Substitution energy and distance to the site's neighbours across point defects in crystals that contain indium

The substitution energy and distance to the site's neighbours in this table come from r2SCAN+D3(BJ) calculations in the unnamed code and cover 11 point defects in crystals that contain indium.

| crystal | crystal structure | defect | substitution energy (eV) | mean distance to neighbours (Å) |
|---|---|---|---|---|
| InB2N3 | P3m1 | Ge-doped, cell of 48 atoms | −1.7 | 1.99 |
| InSb3Te6 | R3m | Cl-doped, cell of 40 atoms | −0.5 | 2.97 |
| InPd3 | I4/mmm | Sn-doped, cell of 32 atoms | −0.1 | 2.81 |
| In2Si2O7 | C2/m | Ga-doped, cell of 44 atoms | 0.0 | 2.01 |
| In2Ag | I4/mcm | Cu-doped, cell of 24 atoms | 0.1 | 2.83 |
| In3Te4 | R-3m | Al-doped, cell of 28 atoms | 0.2 | 2.88 |
| InHg | R-3m | Sn-doped, +2.4% biaxial strain in the (0001) plane, cell of 32 atoms | 0.3 | 3.03 |
| GaIn3Te2Se2 | P3m1 | Pb-doped, cell of 32 atoms | 1.3 | 2.95 |
| GaInAs2 | R3m | Si-doped, cell of 28 atoms | 1.6 | 2.43 |
| ZnIn2S4 | P6_3mc | Cu-doped, cell of 42 atoms | 2.0 | 2.31 |
| InAs | zinc blende | W-doped, cell of 32 atoms | 3.4 | 2.45 |

Of all entries, Sn-doped InHg has the largest distance to the site's neighbours, at 3.03 Å, and Ge-doped InB2N3 has the smallest, at 1.99 Å. I see no clear relation between distance to the site's neighbours and substitution energy in this table. All defects here are neutral. Their energies refer to exchanging atoms with the pure elements.